### Screening results: maximum shift of a host atom and defect formation energy for point defects in crystals that contain yttrium

Using MACE 0.3.16 with MACE-MPA-0+D3(BJ), we computed the maximum shift of a host atom and defect formation energy for a set of 12 point defects in crystals that contain yttrium, listed in the table that follows.

```
crystal,crystal structure,defect,max. shift of a host atom (Å),defect formation energy (eV)
YScAlInN4,P2/m,"Sc-on-Al antisite, cell of 32 atoms",0.09,-1.790
LaYCl6,P-6,"Li interstitial, cell of 25 atoms",0.16,-1.547
YAl2GaN4,P3m1,"O interstitial, cell of 33 atoms",0.48,-0.942
YSc2AlO6,Cm,"Al-on-Sc antisite (site 2 of 2), cell of 30 atoms",0.55,1.543
YGaIn2N4,Cm,"Ga-on-Y antisite, cell of 32 atoms",0.25,1.906
Y2Sc3AlN6,C2/m,"N interstitial, cell of 37 atoms",0.84,2.081
YScNb2O8,P2,"Y-on-Nb antisite (6-fold site), cell of 24 atoms",0.81,2.232
YPtBi,half-Heusler,"Bi vacancy, cell of 23 atoms",0.07,3.437
Y2O3,R-3c,"Y vacancy, cell of 29 atoms",0.34,3.467
YSc2N3,Pmmm,"N vacancy (site 1 of 4), cell of 23 atoms",0.15,3.469
YTaSi2O8,I-4m2,"O vacancy (site 2 of 2), cell of 35 atoms",0.33,5.130
YNbO4,P2_1,"O vacancy (site 4 of 4), cell of 23 atoms",0.21,5.235
```

At the top of the range, the defect formation energy of the O vacancy in YNbO4 is highest, at 5.235 eV. At the bottom sits the Sc-on-Al antisite in YScAlInN4, with -1.790 eV. We see no clear connection between the maximum shift of a host atom and the defect formation energy across these crystals.